Computed mean nearest-neighbour distance, elastic constant C11 and elastic constant C13 for crystals of space group P4/mmm that contain tin

The table lists the mean nearest-neighbour distance, elastic constant C11 and elastic constant C13 of 12 crystals of space group P4/mmm that contain tin, calculated with MACE-MPA-0 in MACE.

| crystal | mean nearest-neighbour distance (Å) | C11 (GPa) | C13 (GPa) |
|---|---|---|---|
| Li2SnPb | 3.050 | 56 | 25.46 |
| InCuSn2 | 3.193 | 58 | 50.55 |
| Ca2SnPBr3 | 2.929 | 69 | 14.24 |
| GeSnS2 | 2.827 | 99 | 27.53 |
| ZnCo2Sn | 2.588 | 196 | 120.90 |
| Ba2RuSnO6 | 2.225 | 230 | 95.11 |
| Mn2FeSnC | 2.124 | 259 | 83.05 |
| HfSnPb2O6 | 2.231 | 266 | 94.68 |
| CoNi6Sn | 2.510 | 273 | 151.83 |
| NaLaSn2O6 | 2.196 | 280 | 99.45 |
| Ba3Hf2SnO9 | 2.268 | 280 | 84.37 |
| SrHf2SnO6 | 2.239 | 324 | 87.66 |

The mean nearest-neighbour distance ranges from 2.124 Å for Mn2FeSnC to 3.193 Å for InCuSn2. The elastic constant C11 tends to fall as the mean nearest-neighbour distance rises across the table. The tendency does not hold for SrHf2SnO6 and Mn2FeSnC. Although SrHf2SnO6 has a larger mean nearest-neighbour distance, 2.239 Å against 2.124 Å, its elastic constant C11 of 324 GPa is higher than the 259 GPa of Mn2FeSnC. CoNi6Sn and Ba2RuSnO6 also depart from the tendency. Although CoNi6Sn has the larger mean nearest-neighbour distance of the two (2.510 Å against 2.225 Å), its elastic constant C11 of 273 GPa is higher than the 230 GPa found for Ba2RuSnO6.